# Selected films that contain strontium and their calculated mean nearest-neighbour distance, surface energy and work function

Calculations with PBEsol in SIESTA provided the mean nearest-neighbour distance, surface energy and work function of the 11 films that contain strontium collected in the following table.

\begin{tabular}{lrrrrr}
\hline
crystal & crystal structure & film & mean nearest-neighbour distance (Å) & surface energy (J/m²) & work function (eV) \\
\hline
SrLi4N2(110) & I4\_1/amd & 5.3 Å & 1.9970 & 1.3 & 1.630 \\
Sr2CuO3(001) & Immm & 18.8 Å & 2.1316 & 0.8 & 1.827 \\
Sr2CrO4(001) & I4/mmm & 19.1 Å & 2.0855 & 0.7 & 2.201 \\
SrNiO2(001) & Cmcm & 5.6 Å & 2.0153 & 1.2 & 3.026 \\
SrZn2Si2(010) & Imm2 & 8.9 Å & 2.6079 & 0.9 & 3.258 \\
SrCdSi3(100) & I4mm & 9.3 Å & 2.6283 & 0.7 & 3.405 \\
Sr2CuO4(001) & I4/mmm & 6.1 Å & 2.1119 & 0.6 & 3.530 \\
SrAl2Si2(11-20) & P-3m1 & 6.3 Å & 2.6196 & 1.0 & 3.619 \\
SrRu2As2(100) & I4/mmm & 6.3 Å & 2.5713 & 1.6 & 3.635 \\
SrIn2(10-10) & P6\_3/mmc & 8.7 Å & 3.1862 & 1.1 & 4.071 \\
SrZnAu5(100) & I-4m2 & 7.1 Å & 2.7758 & 1.3 & 4.257 \\
\hline
\end{tabular}

The largest mean nearest-neighbour distance in the table belongs to SrIn2(10-10), with 3.1862 Å. The smallest mean nearest-neighbour distance is that of SrLi4N2(110), with 1.9970 Å. The table shows a tendency for the work function to increase along with the mean nearest-neighbour distance, such that crystals with a larger mean nearest-neighbour distance mostly have a larger work function. One deviation concerns SrCdSi3(100) and SrRu2As2(100). The mean nearest-neighbour distance is larger for SrCdSi3(100), at 2.6283 Å against 2.5713 Å, but the work function of SrCdSi3(100), 3.405 eV, is smaller than that of SrRu2As2(100), 3.635 eV. In the comparison of Sr2CuO3(001) with SrNiO2(001), the expected relation is again not observed: Sr2CuO3(001) shows the larger mean nearest-neighbour distance (2.1316 Å versus 2.0153 Å), and yet its work function of 1.827 eV is smaller than the value of 3.026 eV for SrNiO2(001). Although the mean nearest-neighbour distance of SrLi4N2(110) (1.9970 Å) is close to that of SrNiO2(001) (2.0153 Å), the two crystals differ markedly in work function: 1.630 eV against 3.026 eV.